**Overview of the calculated density of states near the Fermi level, Drude plasma energy and electron mean free path at 300 K of crystals that contain iridium**

For 9 crystals that contain iridium, the density of states near the Fermi level, Drude plasma energy and electron mean free path at 300 K were calculated with r2SCAN. The calculations were performed with the unnamed code, and the results are collected in the table.

| crystal | DOS within 0.2 eV of the Fermi level (states/eV per atom) | Drude plasma energy (eV) | electron mean free path at 300 K (nm) |
|---|---|---|---|
| TiIrWMo (F-43m) | 0.7 | 4.251 | 2.6 |
| NiIr (R-3m) | 1.3 | 7.781 | 4.9 |
| IrRu (R-3m) | 0.9 | 10.045 | 6.7 |
| In3Ir2 (P-3m1) | 0.6 | 5.418 | 7.0 |
| NiIrSi2 (Pmm2) | 0.3 | 4.790 | 8.2 |
| IrRuO4 (Cmmm) | 0.4 | 3.465 | 12.3 |
| IrO2 (rutile) | 0.5 | 3.893 | 15.4 |
| In2Ir (P4/mmm) | 0.3 | 5.163 | 17.4 |
| Al3NiIrRu (P3m1) | 0.4 | 4.563 | 29.3 |

In general, a longer electron mean free path at 300 K is accompanied by a lower density of states near the Fermi level. This trend is not followed by IrO2 and NiIrSi2. For IrO2, the electron mean free path at 300 K is 15.4 nm and the density of states near the Fermi level is 0.5 states/eV per atom, while for NiIrSi2 they are 8.2 nm and 0.3 states/eV per atom. Thus the electron mean free path at 300 K of IrO2 is longer, but its density of states near the Fermi level is higher.